### Selected sheets that contain bismuth and their calculated band gap and energy above the bulk

The following table presents the band gap and energy above the bulk of 19 sheets that contain bismuth, as calculated with LDA using CP2K.

| crystal | form | band gap (eV) | energy above the bulk (J/m²) |
|---|---|---|---|
| CdBiClO2 | 2 layers | 2.95 | 0.86 |
| BiClO | single layer | 2.53 | 0.37 |
| BiI3 | 2 layers | 2.29 | 0.14 |
| BiSbN2F2 | 2 layers | 1.64 | 0.42 |
| Bi2PICl2 | 2 layers | 0.92 | 0.26 |
| BiSbTe2S | single layer | 0.85 | 0.39 |
| Bi4Se5S | single layer | 0.80 | 0.28 |
| BiSb3Te3S3 | single layer | 0.78 | 0.35 |
| MnBi2Te4 | single layer | 0.60 | 0.27 |
| MnBi2Te2Se2 | 2 layers | 0.49 | 0.29 |
| Bi2Se2S | 2 layers | 0.46 | 0.27 |
| InBiSe3 | single layer | 0.44 | 0.23 |
| Bi2Te3 | 3 layers | 0.41 | 0.30 |
| MnBiSbTe4 | 2 layers | 0.35 | 0.27 |
| BiSbTe2Se | 3 layers | 0.22 | 0.38 |
| YBiSe2S | 3 layers | 0.00 | 0.41 |
| MnBi2Te2S2 | 2 layers | 0.00 | 0.44 |
| Bi3Se4 | 2 layers | 0.00 | 0.30 |
| AlBiS3 | 3 layers | 0.00 | 0.32 |

The highest energy above the bulk in the table belongs to CdBiClO2, with 0.86 J/m². The lowest energy above the bulk is that of BiI3, with 0.14 J/m². Within this table, the energy above the bulk and the band gap show no clear relation to each other. Taken as a group, the 3 crystals that contain chlorine reach a mean energy above the bulk of 0.50 J/m². The mean for the rest of the table is 0.32 J/m².